**Crystals that contain oxygen: calculated density, mean nearest-neighbour distance and minimum direct gap**

Here I collect 9 crystals that contain oxygen and give their density, mean nearest-neighbour distance and minimum direct gap, each calculated with r2SCAN+SOC using the unnamed code.

| crystal | structure | density (g/cm³) | mean nearest-neighbour distance (Å) | minimum direct gap (eV) |
|---|---|---|---|---|
| HfSiO4 | F-43m | 3.27 | 1.671 | 5.35 |
| Ta2O5 | C2/m | 5.99 | 1.867 | 3.82 |
| ZrO2 | I4/m | 4.73 | 1.992 | 4.76 |
| ZrHf3O8 | I-42m | 9.37 | 2.058 | 5.07 |
| SnO2 | rutile | 6.90 | 2.059 | 1.78 |
| KTi2BiO6 | Fm-3m | 6.18 | 2.108 | 1.53 |
| In2O3 | R3m | 6.87 | 2.123 | 1.52 |
| Sr2ZrSnO6 | Fm-3m | 5.79 | 2.212 | 5.01 |
| KHf2BiO6 | Fm-3m | 8.39 | 2.224 | 0.83 |

The largest minimum direct gap in the table belongs to HfSiO4, at 5.35 eV, and the smallest to KHf2BiO6, at 0.83 eV. On the whole, the minimum direct gap is smaller where the mean nearest-neighbour distance is larger, though not in every case.

Compare Sr2ZrSnO6 with SnO2. Although Sr2ZrSnO6 has the larger mean nearest-neighbour distance, 2.212 Å against 2.059 Å, its minimum direct gap of 5.01 eV is larger than that of SnO2, 1.78 eV. If I take the 3 crystals that contain zirconium, their minimum direct gaps average 4.95 eV. For the rest of the table the average is 2.47 eV.